# Point defects in crystals that contain silicon compared by maximum shift of a host atom and defect formation energy

The table lists the maximum shift of a host atom and defect formation energy of 7 point defects in crystals that contain silicon, calculated with PBEsol in GPAW 26.7.0.

| crystal | crystal structure | defect | max. shift of a host atom (Å) | defect formation energy (eV) |
|---|---|---|---|---|
| SiGe3 | R3m | Ge-on-Si antisite, cell of 28 atoms | 0.04 | 0.00 |
| Si4Ge7Sn | P3m1 | Si-on-Ge antisite (site 4 of 7), cell of 48 atoms | 0.05 | 0.02 |
| Si2Ge | C2/m | Ge-on-Si antisite (next to 2 Ge and 2 Si), −3% biaxial strain in the (001) plane, cell of 36 atoms | 0.04 | 0.13 |
| SiGe | Cm | Li interstitial, cell of 33 atoms | 0.09 | 0.18 |
| NaSi2 | P4_132 | Na-on-Si antisite, cell of 24 atoms | 0.71 | 1.26 |
| HfSiC2 | P3m1 | C vacancy (site 2 of 6), cell of 35 atoms | 0.21 | 1.86 |
| WSiGe | I4mm | Si vacancy, cell of 26 atoms | 0.22 | 2.06 |

Where the defect formation energy is higher, the maximum shift of a host atom tends to be larger as well. An exception: the Ge-on-Si antisite in Si2Ge has a higher defect formation energy than the Si-on-Ge antisite in Si4Ge7Sn (0.13 eV against 0.02 eV), and still its maximum shift of a host atom of 0.04 Å is smaller than that of the Si-on-Ge antisite in Si4Ge7Sn, 0.05 Å.